The table below gives the mean nearest-neighbour distance, bulk modulus, band gap and density of 7 crystals that contain oxygen, calculated with PBE+D3(BJ) in CP2K 2026.2.

\begin{tabular}{lrrrr}
\hline
crystal & mean nearest-neighbour distance (Å) & bulk modulus (GPa) & band gap (eV) & density (g/cm³) \\
\hline
MgGeO3 (R-3) & 1.92 & 163 & 3.5 & 4.769 \\
BaSr2PbO (P4/mmm) & 2.86 & 41 & 0.0 & 5.941 \\
BaHgO2 (R-3m) & 2.18 & 48 & 2.3 & 6.210 \\
Mg4ZnO5 (I4/m) & 2.11 & 157 & 3.0 & 4.155 \\
Ge2N2O (Cmc2\_1) & 1.81 & 71 & 2.6 & 4.535 \\
ZnO (zinc blende) & 1.99 & 136 & 0.7 & 5.563 \\
GaPO4 (I-4) & 1.60 & 27 & 4.6 & 3.119 \\
\hline
\end{tabular}

In this table there is no clear relation between band gap and bulk modulus. The highest bulk modulus in the table belongs to MgGeO3, at 163 GPa, and the lowest to GaPO4, at 27 GPa.